# Table of mean nearest-neighbour distance and layer spacing for sheets that contain iodine

GPAW was used with PBE+D3(BJ) for all entries. The table holds mean nearest-neighbour distance and layer spacing. It covers 11 sheets that contain iodine.

```
crystal,form,mean nearest-neighbour distance (Å),layer spacing (Å)
IrAsI,3 layers,2.56,5.391
RhAsI,3 layers,2.56,5.408
TiPI,4 layers,2.56,6.045
ZrPI,3 layers,2.70,6.314
Be2PI,3 layers,2.18,6.632
SbAsI6,2 layers,2.90,6.764
MgI2,3 layers,2.91,6.841
CaMg2I6,2 layers,2.94,6.893
AlCuAsI,4 layers,2.50,6.999
Ga2Te2ICl,2 layers,2.48,7.295
Al2GeI2,"parallel, I over I",2.74,10.540
```

CaMg2I6 has the largest mean nearest-neighbour distance in the table, at 2.94 Å. Be2PI has the smallest, at 2.18 Å. Sort the crystals by mean nearest-neighbour distance. The layer spacing then shows no clear order.